Calculations with LDA in VASP 6.6.1 provided the Fermi velocity, density of states near the Fermi level and mean nearest-neighbour distance of 10 crystals that contain aluminium, which are listed in the table below.

```
crystal     structure  mean Fermi velocity (×10⁵ m/s)  DOS within 0.2 eV of the Fermi level (states/eV per atom)  mean nearest-neighbour distance (Å)
AlCuAg   half-Heusler                           11.65                                                       0.37                                2.499
AlFe2Mo       Heusler                            1.86                                                       0.94                                2.486
MgAl2       CdI2 type                           11.64                                                       0.36                                2.854
AlWN2            Pmm2                            5.36                                                       0.23                                2.108
TiAl2Ag        P4/mmm                            4.58                                                       0.47                                2.756
AlOs2Mo       Heusler                            3.64                                                       0.59                                2.632
Al2CuRh        P4/mmm                            7.29                                                       0.29                                2.546
BeAl        CsCl type                           13.62                                                       0.33                                2.488
AlPt3      Cu3Au type                            3.94                                                       0.64                                2.728
AlW3            Fm-3m                            4.94                                                       0.81                                2.699
```

Within this set, the mean nearest-neighbour distance does not follow the density of states near the Fermi level in any clear way.